On the band gap and density of crystals of four elements

Calculations with r2SCAN in VASP 6.6.1 yield the band gap and density of 16 crystals of four elements, which the table collects.

| crystal | structure | band gap (eV) | density (g/cm³) |
|---|---|---|---|
| Cs2NaLaCl6 | Fm-3m | 5.41 | 3.21 |
| Mg4HfSiO8 | F-43m | 5.18 | 4.92 |
| Sr3Ti2SnO9 | P4/mmm | 2.26 | 5.51 |
| Ge4PbTe2Se3 | I4mm | 0.25 | 6.19 |
| ScAgTeS | Pmm2 | 0.23 | 5.53 |
| ZnSnBiP | Pmm2 | 0.00 | 6.25 |
| HfTiCN | Pm | 0.00 | 9.52 |
| HgPdPtTe3 | C2/m | 0.00 | 9.68 |
| Ti5Nb2NiSi8 | Pm | 0.00 | 4.98 |
| LaGaBi2Br3 | P4/mmm | 0.00 | 6.00 |
| HfV5CN5 | P3m1 | 0.00 | 7.66 |
| InAg3Au2Sn2 | Pm | 0.00 | 10.71 |
| NbMoSiC | Pmn2_1 | 0.00 | 7.20 |
| PtIrSiGe | Pm | 0.00 | 13.24 |
| AlGa2InSb4 | P222 | 0.00 | 6.49 |
| TiWSi2C4 | P3m1 | 0.00 | 5.96 |

As a tendency, the density is lower in those crystals whose band gap is larger. The tendency does not hold for Ge4PbTe2Se3 and Ti5Nb2NiSi8. Although Ge4PbTe2Se3 has a larger band gap (0.25 eV, compared with 0.00 eV), its density is higher: 6.19 g/cm³ against 4.98 g/cm³.